# Density of states near the Fermi level, formation energy and mean nearest-neighbour distance across crystals that contain nickel

The table covers 6 crystals that contain nickel. Each row gives the density of states near the Fermi level, formation energy and mean nearest-neighbour distance as calculated with optB88-vdW in SIESTA.

| crystal | structure | DOS within 0.2 eV of the Fermi level (states/eV per atom) | formation energy (eV/atom) | mean nearest-neighbour distance (Å) |
|---|---|---|---|---|
| Fe3Co3Ni2 | Pmmm | 0.92 | −0.02 | 2.474 |
| Zn2Ni2SbAs | P4mm | 0.45 | −0.04 | 2.587 |
| ZrNi2GeN4 | Cm | 0.43 | −0.15 | 1.886 |
| CoNiSi4 | P4/mmm | 0.21 | −0.34 | 2.343 |
| Ni3Pd2PtSi3 | Pm | 0.25 | −0.49 | 2.364 |
| Al4Ni3Pt | P4/mmm | 0.40 | −0.73 | 2.545 |

- The density of states near the Fermi level ranges from 0.21 states/eV per atom for CoNiSi4 up to 0.92 states/eV per atom for Fe3Co3Ni2.
- There is a tendency for the density of states near the Fermi level to be higher where the formation energy is higher.
- Compare CoNiSi4 with Al4Ni3Pt: at −0.34 eV/atom against −0.73 eV/atom, the formation energy of CoNiSi4 is higher, while its density of states near the Fermi level of 0.21 states/eV per atom is lower than the 0.40 states/eV per atom of Al4Ni3Pt.

These results do not establish that all the crystals can be made, and some of them have only been described on paper.